**Table of density of states near the Fermi level and substitution energy for gallium-doped crystals**

Here we compare 19 gallium-doped crystals. We calculate their density of states near the Fermi level and substitution energy with PBEsol, using GPAW 26.7.0.

| crystal | crystal structure | defect | DOS within 0.4 eV of the Fermi level (states/eV per atom) | substitution energy (eV) |
|---|---|---|---|---|
| SiGe2Sn | P3m1 | Ga-doped, cell of 36 atoms | 0.11 | −0.052 |
| SiSn2C | P-4m2 | Ga-doped, cell of 32 atoms | 0.20 | −0.130 |
| Si3Ge3C2 | P3m1 | Ga-doped, cell of 32 atoms | 0.21 | −0.767 |
| WSiGe | Cm | Ga-doped, cell of 36 atoms | 0.22 | 0.355 |
| TaSiAs | P4/nmm | Ga-doped, cell of 24 atoms | 0.24 | 0.526 |
| Li9Al4 | C2/m | Ga-doped, cell of 26 atoms | 0.26 | −0.410 |
| TiNbAl6 | C2/m | Ga-doped, cell of 24 atoms | 0.32 | 0.010 |
| NbSiC2 | P6_3mc | Ga-doped, cell of 32 atoms | 0.37 | 0.908 |
| Al2Ru | P4/mmm | Ga-doped, cell of 24 atoms | 0.37 | 0.168 |
| Al5Cd2 | I4/mmm | Ga-doped, cell of 35 atoms | 0.39 | −0.215 |
| LuZnInNi | F-43m | Ga-doped, cell of 32 atoms | 0.41 | −0.073 |
| Al7Co | P2/m | Ga-doped, cell of 32 atoms | 0.46 | 0.016 |
| YSi2 | P6/mmm | Ga-doped, cell of 24 atoms | 0.51 | −0.161 |
| NiSiAs | half-Heusler | Ga-doped, cell of 24 atoms | 0.53 | −0.365 |
| Hf3Rh3Si2Ge | P-6 | Ga-doped, cell of 27 atoms | 0.56 | 0.661 |
| Ti8Si7Ge | C2/m | Ga-doped, cell of 32 atoms | 0.60 | 0.248 |
| AlRu | P4/mmm | Ga-doped, −2.4% biaxial strain in the (001) plane, cell of 32 atoms | 0.71 | 0.548 |
| YCu | CsCl type | Ga-doped, cell of 32 atoms | 0.71 | −0.763 |
| NbCoSb | half-Heusler | Ga-doped, cell of 24 atoms | 1.08 | −1.148 |

We see no clear link between the substitution energy and the density of states near the Fermi level here. For Ga-doped Si3Ge3C2 and Ga-doped YCu, the substitution energy is almost equal at −0.767 eV and −0.763 eV, whereas the density of states near the Fermi level comes to 0.21 states/eV per atom and 0.71 states/eV per atom. These are neutral defects. Their energies use the pure elements as the reservoir for exchanged atoms.